Data on minimum direct gap, density and formation energy for crystals of space group Cmmm

This table contains calculated minimum direct gap, density and formation energy for 8 crystals of space group Cmmm. Method: r2SCAN+D3(BJ). Program: unnamed code.

```
crystal    minimum direct gap (eV)  density (g/cm³)  formation energy (eV/atom)
SiGeO4                         4.2              5.4                     -2.3828
BaCaZr2O6                      3.9              5.4                     -3.5648
ZrSiO4                         2.0              5.0                     -3.1151
TiSiO4                         1.5              4.3                     -3.0765
ScAuF4                         1.4              5.5                     -2.8145
AlAuF4                         1.2              6.0                     -2.5721
GaAuF4                         0.8              6.5                     -1.9565
InAuF4                         0.3              6.4                     -1.8594
```

Across the table, the minimum direct gap ranges from 0.3 eV for InAuF4 to 4.2 eV for SiGeO4. The table shows a tendency for the density to be lower in crystals whose minimum direct gap is larger. An exception is SiGeO4: its minimum direct gap is larger than that of TiSiO4 (4.2 eV against 1.5 eV), but its density is higher (5.4 g/cm³ against 4.3 g/cm³).